**Computed defect formation energy, density of states near the Fermi level and outward shift of the neighbours of point defects in crystals that contain aluminium**

For 19 point defects in crystals that contain aluminium, the table reports defect formation energy, density of states near the Fermi level and outward shift of the neighbours. All entries come from r2SCAN calculations run in the unnamed code.

| crystal | crystal structure | defect | defect formation energy (eV) | DOS within 0.4 eV of the Fermi level (states/eV per atom) | mean outward shift of neighbours (Å) |
|---|---|---|---|---|---|
| AlGaAsN | P3m1 | N vacancy, cell of 35 atoms | 1.81 | 0.188 | -0.119 |
| AlGa | Pm | Ga vacancy (next to 5 Al and 7 Ga), cell of 31 atoms | -0.02 | 0.341 | -0.080 |
| Al2CuAg | Pmmm | Ag vacancy, cell of 31 atoms | 0.11 | 0.287 | -0.048 |
| Y2AlSi2 | Immm | Al vacancy, cell of 34 atoms | 2.03 | 0.462 | -0.040 |
| Al3Fe5 | Im-3m | Fe-on-Al antisite, cell of 32 atoms | 0.15 | 0.723 | -0.032 |
| ThAl8Fe4 | I4/mmm | Fe-on-Al antisite (14-fold site), cell of 26 atoms | 0.56 | 0.508 | -0.026 |
| Al6Co3NiRu2 | Pmmm | Al vacancy (next to 6 Al, 4 Co, 2 Ni and 2 Ru), cell of 23 atoms | 3.86 | 0.522 | -0.024 |
| Nb6AlSiC4 | P-6m2 | Al vacancy, cell of 47 atoms | 2.89 | 0.377 | -0.011 |
| ThLuAl6 | P-6m2 | Al vacancy (12-fold site), cell of 23 atoms | 1.72 | 0.344 | -0.004 |
| Al5Mo | R-3c | Mo vacancy, cell of 47 atoms | 1.63 | 0.258 | -0.001 |
| AlW2N | P6_3/mmc | Al vacancy, cell of 31 atoms | 1.85 | 0.480 | 0.000 |
| Nb3AlC2 | P6_3/mmc | Nb vacancy (3-fold site), cell of 47 atoms | 3.86 | 0.284 | 0.002 |
| Al3NiRu | I4mm | Ru-on-Ni antisite, cell of 25 atoms | -0.41 | 0.290 | 0.003 |
| AlCu3Ag3Sn | Pm | Al vacancy, cell of 31 atoms | 1.60 | 0.282 | 0.015 |
| Mg2AlIn | P2/m | Al vacancy, cell of 31 atoms | 0.39 | 0.369 | 0.020 |
| Nb6AlGa | Pm-3 | Al-on-Nb antisite, cell of 32 atoms | -0.55 | 0.966 | 0.022 |
| MgAl3B8 | Pmmm | B vacancy (site 3 of 3), cell of 47 atoms | 2.98 | 0.142 | 0.094 |
| LiAlSi | P4/nmm | Li-on-Si antisite, cell of 24 atoms | 0.99 | 0.191 | 0.123 |
| LiAlNi4Se8 | F-43m | Se-on-Ni antisite, cell of 28 atoms | 2.01 | 0.631 | 0.191 |

Among all entries, the Se-on-Ni antisite in LiAlNi4Se8 shows the largest outward shift of the neighbours (0.191 Å) and the N vacancy in AlGaAsN the smallest (-0.119 Å). In this set, knowing the outward shift of the neighbours of a crystal says little about its defect formation energy. Splitting the table, the 3 crystals that contain gallium average -0.059 Å in outward shift of the neighbours, while the others average 0.016 Å.

Neutral defects only, with energies for atoms exchanged with the pure elements.